Below are 11 crystals of space group Pm with their volume per atom and formation energy, as calculated using SevenNet with SevenNet-l3i5. The mean atomic mass is not a calculated result. It follows directly from the formula.

```
crystal      volume per atom (Å³)  mean atomic mass (u)  formation energy (eV/atom)
NiPd3Pt2Si3                14.029                  94.7                     −0.6871
Ga3In3TeSe5                25.228                  89.7                     −0.3756
Al5GaSb6                   30.193                  77.9                     −0.1689
Ni6Ir2Si3Ge                12.229                  74.5                     −0.4977
NiPd2IrSi4                 14.281                  72.0                     −0.5645
CoCu4Ag                    12.765                  70.2                      0.1403
La3LuO6                    16.151                  68.8                     −3.4570
Ni3PtSi3Ge                 13.277                  66.0                     −0.5011
Zr4Nb2CN5                  11.980                  52.7                     −1.3648
Ni3RuSi4                   12.666                  48.7                     −0.5420
Ni8Si7Ge                   12.345                  46.2                     −0.4904
```

Sorting by formation energy does not bring the mean atomic masses into any recognisable pattern. Of all entries, CoCu4Ag has the highest formation energy at 0.1403 eV/atom, while La3LuO6 has the lowest at −3.4570 eV/atom.